# Computed mean nearest-neighbour distance and surface energy for films with (100) faces

For 13 films with (100) faces, the table gives the mean nearest-neighbour distance and surface energy as calculated with MACE-MPA-0 in MACE.

\begin{tabular}{lrrrr}
\hline
crystal & crystal structure & film & mean nearest-neighbour distance (Å) & surface energy (J/m²) \\
\hline
TiVO4(100) & I-4m2 & 3.8 Å & 1.834 & 0.48 \\
MgZnO2(100) & Pmn2\_1 & 5.0 Å & 1.927 & 1.16 \\
Ti4O5(100) & I4/m & 10.0 Å & 2.000 & 1.15 \\
Mg2ZnO3(100) & C2/m & 19.2 Å & 2.125 & 0.68 \\
CeRuPO(100) & P4/nmm & 6.0 Å & 2.270 & 1.45 \\
FeAs2(100) & Pnnm & 13.1 Å & 2.312 & 1.81 \\
CoRuSi2(100) & P2\_1 & 9.1 Å & 2.322 & 2.37 \\
Ga3As2P(100) & I-4m2 & 7.9 Å & 2.411 & 0.59 \\
YRu2P2(100) & I4/mmm & 8.0 Å & 2.440 & 1.67 \\
LaIrSi3(100) & I4mm & 4.3 Å & 2.527 & 1.16 \\
Ca4SbPO(100) & I4mm & 9.1 Å & 2.577 & 0.73 \\
Al4Cu3(100) & C2/m & 13.0 Å & 2.596 & 0.95 \\
CsMnP(100) & P4/nmm & 9.5 Å & 2.655 & 0.34 \\
\hline
\end{tabular}

The surface energy ranges from 0.34 J/m² for CsMnP(100) to 2.37 J/m² for CoRuSi2(100). No consistent trend links the surface energy to the mean nearest-neighbour distance among the crystals listed. For the 3 crystals that contain ruthenium, we find a mean surface energy of 1.83 J/m². The remaining crystals average 0.91 J/m².